# Young's modulus and volume per atom of selected crystals of three elements

We report the Young's modulus and volume per atom of 12 crystals of three elements. All values were obtained from PET-OMat-S calculations performed with UPET.

| crystal | structure | Young's modulus (GPa) | volume per atom (Å³) |
|---|---|---|---|
| Ag3Au3Sb2 | P-6m2 | 17 | 19.9 |
| Hg2SeS | Cm | 40 | 28.9 |
| MnHgS2 | P-4m2 | 42 | 24.3 |
| Al8Cu3Pt | C222 | 58 | 15.4 |
| Si4Ge7Pb3 | Cm | 74 | 26.2 |
| Li2AlPd | F-43m | 76 | 14.2 |
| LaGdPd4 | F-43m | 92 | 19.8 |
| Ni6SiTe2 | I4mm | 116 | 14.4 |
| Sc2AlRu | P4/mmm | 137 | 17.9 |
| Zn2Ni3Pt | C2/m | 156 | 12.5 |
| Fe2TeSe3 | Pm | 200 | 17.8 |
| AlCo4W | F-43m | 253 | 11.8 |

The volume per atom ranges from 11.8 Å³ for AlCo4W to 28.9 Å³ for Hg2SeS. A higher Young's modulus is, for the most part, accompanied by a smaller volume per atom. This tendency is not without exceptions. Although LaGdPd4 has the higher Young's modulus (92 GPa against 58 GPa for Al8Cu3Pt), its volume per atom of 19.8 Å³ is larger than that of Al8Cu3Pt, 15.4 Å³. The mean volume per atom is 14.8 Å³ for the 4 crystals that contain aluminium and 20.5 Å³ for all others.